## Values of longitudinal speed of sound and Poisson's ratio in a set of crystals of space group Cmmm

The table lists the longitudinal speed of sound and Poisson's ratio of 12 crystals of space group Cmmm, calculated with HSE06 in the unnamed code. The listed mean atomic mass derives from composition alone, not from the calculations.

<table>
<tr><th>crystal</th><th>longitudinal speed of sound (km/s)</th><th>mean atomic mass (u)</th><th>Poisson's ratio</th></tr>
<tr><td>Ti6Co2NiW3</td><td>5.2</td><td>84.6</td><td>0.372</td></tr>
<tr><td>La4TeSO4</td><td>4.3</td><td>77.9</td><td>0.330</td></tr>
<tr><td>InMoO4</td><td>7.3</td><td>45.8</td><td>0.312</td></tr>
<tr><td>ScWO4</td><td>7.2</td><td>48.8</td><td>0.308</td></tr>
<tr><td>Al3Rh5</td><td>6.3</td><td>74.4</td><td>0.300</td></tr>
<tr><td>HfSnO4</td><td>6.7</td><td>60.2</td><td>0.292</td></tr>
<tr><td>VSnO4</td><td>8.3</td><td>38.9</td><td>0.284</td></tr>
<tr><td>GaMoO4</td><td>8.2</td><td>38.3</td><td>0.283</td></tr>
<tr><td>CoIr2Sn3</td><td>4.9</td><td>133.3</td><td>0.279</td></tr>
<tr><td>Co2IrSn3</td><td>5.1</td><td>111.0</td><td>0.270</td></tr>
<tr><td>ZrTaCo4Si4</td><td>7.1</td><td>62.0</td><td>0.246</td></tr>
<tr><td>Zr3VC4</td><td>8.8</td><td>46.6</td><td>0.200</td></tr>
</table>

La4TeSO4 sits at the bottom of the longitudinal speed of sound range with 4.3 km/s, and Zr3VC4 at the top with 8.8 km/s. The mean atomic mass is usually lower where the longitudinal speed of sound is higher. Exceptions exist. One is Co2IrSn3, whose longitudinal speed of sound of 5.1 km/s is higher than the 4.3 km/s of La4TeSO4, while its mean atomic mass of 111.0 u is higher than the 77.9 u of La4TeSO4. The 4 crystals that contain cobalt have a mean longitudinal speed of sound of 5.6 km/s, the others one of 7.1 km/s.